# Calculated band gap, surface energy and mean nearest-neighbour distance for films that contain beryllium

Below, the band gap, surface energy and mean nearest-neighbour distance of 8 films that contain beryllium are shown. These values were obtained from PBE calculations in the unnamed code.

| crystal | crystal structure | film | band gap (eV) | surface energy (J/m²) | mean nearest-neighbour distance (Å) |
|---|---|---|---|---|---|
| MgBe3O4(11-20) | P3m1 | 7.2 Å | 3.92 | 0.56 | 1.6405 |
| BeS(110) | zinc blende | 8.6 Å | 2.71 | 0.62 | 2.0624 |
| ZnBe3Te2S2(11-20) | R3m | 3.8 Å | 3.15 | 0.23 | 2.1733 |
| ZnBe3TeSe2S(010) | Cm | 11.4 Å | 1.69 | 0.60 | 2.2072 |
| Be3CdTe2S2(11-20) | R3m | 7.8 Å | 1.92 | 0.23 | 2.2402 |
| BeCdSn2P4(100) | I-4 | 11.3 Å | 0.87 | 0.68 | 2.3317 |
| BeCdTeSe(11-20) | P3m1 | 6.2 Å | 1.95 | 0.24 | 2.3486 |
| YNbBe2Si2(11-20) | P-3m1 | 7.5 Å | 0.00 | 1.66 | 2.3684 |

Of all entries, the band gap of MgBe3O4(11-20) is largest (3.92 eV). That of YNbBe2Si2(11-20) is smallest (0.00 eV). When the crystals are compared, a larger band gap is usually matched by a smaller mean nearest-neighbour distance. BeCdTeSe(11-20) is an exception. Its band gap is larger than that of ZnBe3TeSe2S(010) (1.95 eV against 1.69 eV). Yet its mean nearest-neighbour distance, 2.3486 Å, is larger than that of ZnBe3TeSe2S(010), 2.2072 Å.